### Table: band gap and mean nearest-neighbour distance for crystals of space group P3m1

The table below lists the band gap and mean nearest-neighbour distance of 11 crystals of space group P3m1, all calculated with MS2 in GPAW.

```
crystal     band gap (eV)  mean nearest-neighbour distance (Å)
ScAlN2               3.43                               1.9412
Al2AsP               2.11                               2.3969
ScGaN2               2.10                               2.0081
ScInN2               1.44                               2.1197
AlInAsP              1.26                               2.4760
Pb3TeSeS             0.43                               3.0451
Ga3SbAs2             0.00                               2.4889
GaInSb2              0.00                               2.6947
AlIn3SbAs3           0.00                               2.6172
Ga6SbAs5             0.00                               2.4803
Hg3Te2Se             0.00                               2.7431
```

On the whole, the mean nearest-neighbour distance and the band gap move in opposite directions: a larger mean nearest-neighbour distance tends to come with a smaller band gap. Pb3TeSeS and Ga3SbAs2 go the other way. Although the mean nearest-neighbour distance of Pb3TeSeS (3.0451 Å) is larger than that of Ga3SbAs2 (2.4889 Å), the band gap of Pb3TeSeS (0.43 eV) is larger than that of Ga3SbAs2 (0.00 eV). If we split the table, the 3 crystals that contain scandium average 2.32 eV in band gap, and the remaining ones 0.47 eV. The band gap decreases steadily as we step down the group: ScAlN2 3.43 eV, ScGaN2 2.10 eV, ScInN2 1.44 eV.